**Data set of crystals that contain bromine: mean nearest-neighbour distance and band gap**

Each row of the table is one of 14 crystals that contain bromine, and the columns give its mean nearest-neighbour distance and band gap. The numbers were calculated in Quantum ESPRESSO with rev-vdW-DF2.

```json
[
  {"crystal": "InAuBrCl (Amm2)", "mean nearest-neighbour distance (Å)": 2.5125, "band gap (eV)": 0.0},
  {"crystal": "In2SbBr (P-6m2)", "mean nearest-neighbour distance (Å)": 2.8963, "band gap (eV)": 0.0},
  {"crystal": "Cu2PBr (P-6m2)", "mean nearest-neighbour distance (Å)": 2.3073, "band gap (eV)": 0.0},
  {"crystal": "GaCBr (P-3m1)", "mean nearest-neighbour distance (Å)": 2.0778, "band gap (eV)": 0.0},
  {"crystal": "NbWP2Br2 (P-6m2)", "mean nearest-neighbour distance (Å)": 2.5621, "band gap (eV)": 0.0},
  {"crystal": "ZnPbBiBr (P-6m2)", "mean nearest-neighbour distance (Å)": 2.8959, "band gap (eV)": 0.0},
  {"crystal": "PtBrCl (Cc)", "mean nearest-neighbour distance (Å)": 2.3733, "band gap (eV)": 0.7},
  {"crystal": "SeBr (Aea2)", "mean nearest-neighbour distance (Å)": 2.3897, "band gap (eV)": 0.8},
  {"crystal": "HBr (P6_3/mmc)", "mean nearest-neighbour distance (Å)": 1.9573, "band gap (eV)": 1.0},
  {"crystal": "SnBr4 (P-43m)", "mean nearest-neighbour distance (Å)": 2.4826, "band gap (eV)": 1.6},
  {"crystal": "SnPbI2Br2 (Pm)", "mean nearest-neighbour distance (Å)": 3.0962, "band gap (eV)": 1.7},
  {"crystal": "PbBr2 (Cmce)", "mean nearest-neighbour distance (Å)": 3.0463, "band gap (eV)": 2.4},
  {"crystal": "BiBr3 (P2_1/c)", "mean nearest-neighbour distance (Å)": 2.8953, "band gap (eV)": 2.6},
  {"crystal": "PBr3 (P6_3)", "mean nearest-neighbour distance (Å)": 2.2723, "band gap (eV)": 2.8}
]
```

SnPbI2Br2 has the largest mean nearest-neighbour distance in the table, at 3.0962 Å. The smallest mean nearest-neighbour distance belongs to HBr, at 1.9573 Å. The mean nearest-neighbour distance and the band gap do not follow each other in any clear way here.